## Calculated minimum optical phonon frequency, volume per atom and maximum zone-centre phonon frequency without LO shift for crystals of space group P6_3mc that contain oxygen

The minimum optical phonon frequency, volume per atom and maximum zone-centre phonon frequency without LO shift of 10 crystals of space group P6_3mc that contain oxygen, calculated at the MACE-MPA-0 level with MACE, are listed in the table.

| crystal | min. optical phonon at Γ (cm⁻¹) | volume per atom (Å³) | max. phonon at Γ, no LO shift (cm⁻¹) |
|---|---|---|---|
| Ca2GeO4 | -171 | 15.280 | 912.8 |
| GaPb3PO7 | -165 | 17.427 | 1023.3 |
| Sr3GaPO7 | -157 | 16.573 | 1128.6 |
| SiGe6O8 | -106 | 16.098 | 816.3 |
| HfGeO4 | -62 | 25.548 | 915.5 |
| MgAg6O4 | -60 | 14.512 | 529.6 |
| ZrSiO4 | 26 | 24.164 | 980.0 |
| MgZn4O5 | 33 | 12.363 | 540.9 |
| BaGeO3 | 60 | 14.946 | 627.5 |
| ScAlCO | 114 | 11.686 | 671.6 |

The volumes per atom range from 11.686 Å³ for ScAlCO to 25.548 Å³ for HfGeO4. Crystals with a larger volume per atom tend to show a higher maximum zone-centre phonon frequency without LO shift as well.

One counterexample is found in HfGeO4, whose volume per atom is larger than that of Sr3GaPO7 (25.548 Å³ against 16.573 Å³) while its maximum zone-centre phonon frequency without LO shift is lower (915.5 cm⁻¹ against 1128.6 cm⁻¹). MgAg6O4 and ScAlCO do not follow the tendency either. With 14.512 Å³ against 11.686 Å³, the volume per atom of MgAg6O4 is larger, but its maximum zone-centre phonon frequency without LO shift is lower (529.6 cm⁻¹ against 671.6 cm⁻¹).

In the table, imaginary phonon frequencies are reported as negative values. Their presence shows that the structure is not stable in the given form.